This table covers density and volume per atom for 14 crystals that contain ruthenium. The numbers come from calculations. They were run in VASP 6.6.1 with PBE. One column is not computed: the mean atomic mass. It is taken from the formula.

| crystal | structure | density (g/cm³) | mean atomic mass (u) | volume per atom (Å³) |
|---|---|---|---|---|
| Li6Ru | Fm-3m | 2.1 | 20 | 16.4 |
| RuSiGe3 | P-6m2 | 5.4 | 69 | 21.3 |
| Al4Ru3 | R-3m | 6.5 | 59 | 15.0 |
| RuSi4 | Im-3m | 4.2 | 43 | 16.8 |
| Ru4Si3 | Im-3m | 8.4 | 70 | 13.7 |
| LiRuSe2 | P-6m2 | 5.9 | 66 | 18.8 |
| Al4GaRu2 | C2/m | 5.7 | 54 | 15.8 |
| Ru2Sn | cubic Laves | 10.4 | 107 | 17.0 |
| Co5Ru | P-62m | 9.7 | 66 | 11.3 |
| Al4GaRu2 | P-3m1 | 5.7 | 54 | 15.9 |
| Mn2RuN3 | P-6m2 | 5.1 | 42 | 13.8 |
| Ni2Ru | antifluorite | 8.3 | 73 | 14.5 |
| RuH4Cl | P-43m | 3.1 | 23 | 12.5 |
| Ru2C | P4/mmm | 10.1 | 71 | 11.7 |

Among these crystals, Ru2Sn has the highest density. Li6Ru has the lowest one. Compare the density with the mean atomic mass. Crystals with a higher density mostly have a higher mean atomic mass too. This is a tendency, not a rule.

Not every pair fits. Al4Ru3 has the higher density, 6.5 g/cm³ compared with 5.4 g/cm³ for RuSiGe3. Its mean atomic mass, 59 u, is lower than the 69 u of RuSiGe3. The atoms of RuSiGe3 are heavier than those of Al4Ru3. Still, RuSiGe3 is less dense. Its volume per atom is 21.3 Å³. For Al4Ru3 it is 15.0 Å³. Density is mean atomic mass divided by volume per atom. So this difference in volume explains the result.